Here 15 point defects in crystals that contain titanium are set side by side by their defect formation energy and gap between filled and empty levels. Every value was computed with r2SCAN using VASP.

```
crystal	crystal structure	defect	defect formation energy (eV)	gap between filled and empty levels (eV)
HfTi3Ni4Si4	P-43m	Ni-on-Si antisite (site 2 of 2), cell of 24 atoms	3.4	0.000
Ba3Sr5Ti8O24	P4/mmm	Sr vacancy (site 4 of 4), cell of 39 atoms	9.7	0.000
ZrTiPb2O6	P4mm	Li interstitial, cell of 31 atoms	-0.2	0.000
TiCd2SnO6	R3	Ti vacancy, cell of 39 atoms	16.0	0.000
Ti3GeO8	C2/m	Ge vacancy, cell of 47 atoms	11.5	0.000
La2Ti2O7	Fd-3m	Ti vacancy, cell of 43 atoms	16.6	0.000
TiO2	P2_1/c	O vacancy (3-fold site), cell of 23 atoms	0.0	0.076
HfTiO4	P2_1	O vacancy (site 4 of 4), cell of 23 atoms	5.6	0.816
ZrTi2GeO8	Pm	O vacancy (site 7 of 8), cell of 23 atoms	6.2	0.993
HfTi4Pb5O15	Cm	Ti vacancy (site 2 of 4), cell of 24 atoms	12.4	1.471
Ba2TiPbO6	P4mm	Ti interstitial, cell of 31 atoms	-1.7	1.611
HfTiGe2O8	Immm	O vacancy (next to 1 Ge, 1 Hf and 1 Ti), cell of 35 atoms	5.3	1.685
HfTiSi2O8	P3	Si vacancy (site 2 of 2), cell of 35 atoms	14.4	2.762
Ti2SiGeO8	C2	O vacancy (site 2 of 4), cell of 23 atoms	5.8	3.064
Zr2HfTiO8	I-42m	Ti-on-Zr antisite, cell of 48 atoms	1.6	3.559
```

- The Ti interstitial in Ba2TiPbO6 has the lowest defect formation energy in the table (-1.7 eV), and the Ti vacancy in La2Ti2O7 the highest (16.6 eV).
- Knowing the gap between filled and empty levels of a crystal here says little about its defect formation energy, as the two do not follow each other in any clear way.
- Taken as a group, the 3 crystals that contain zirconium reach an average defect formation energy of 2.5 eV, whereas the rest average 8.2 eV.